# Computed net spin moments per atom outside the frozen 4f shells in crystals of three elements

For 6 crystals of three elements I calculated the net spin moments per atom outside the frozen 4f shells with PBE+U, using VASP. The results are in the table. The mean atomic mass was not a result of the calculations but followed from the formula.

| crystal | mean atomic mass (u) | net moment per atom, without frozen 4f (μB) |
|---|---|---|
| Gd3Tb2Hg3 (P6_3/mcm) | 174 | 3.1 |
| Eu5Dy5Ge6 (Amm2) | 126 | 2.3 |
| Sm5Eu4Ga4 (I4/m) | 126 | 2.2 |
| HoNiO3 (Pnma) | 54 | 0.2 |
| Gd2Dy2B5 (Pbam) | 77 | 0.0 |
| HoCrO3 (Pnma) | 53 | 0.0 |

There was a general tendency for a larger net spin moment per atom outside the frozen 4f shells to go with a higher mean atomic mass. One exception was HoNiO3: its net spin moment per atom outside the frozen 4f shells was larger than that of Gd2Dy2B5 (0.2 μB against 0.0 μB), yet its mean atomic mass was lower (54 u against 77 u).